**Calculated lattice parameter a, formation energy and lattice parameter b for crystals of space group Fddd that contain sulfur**

Below are calculated lattice parameter a, formation energy and lattice parameter b for 10 crystals of space group Fddd that contain sulfur. Method: r2SCAN, program: VASP.

```
crystal    a (Å)  formation energy (eV/atom)   b (Å)
K2AgSbS4    6.39                     −0.7409  13.451
Cs2TaAgS4   5.99                     −1.2766  14.295
Rb2TaAgS4   5.96                     −1.2380  13.702
K2TaAgS4    5.94                     −1.2115  13.299
K2NbAgS4    5.92                     −1.1916  13.288
Cs2LiVS4    5.88                     −1.4340  13.842
Rb2LiVS4    5.83                     −1.4002  13.231
K2LiVS4     5.80                     −1.3799  12.808
K2VAgS4     5.79                     −1.1260  13.014
Ag2SO4      5.56                     −1.0217  10.974
```

Crystals with a larger lattice parameter a mostly have a larger lattice parameter b as well, though not in every case. K2AgSbS4 and Cs2LiVS4 go against this. K2AgSbS4 has the larger lattice parameter a of the two (6.39 Å against 5.88 Å), yet its lattice parameter b is smaller: 13.451 Å against 13.842 Å.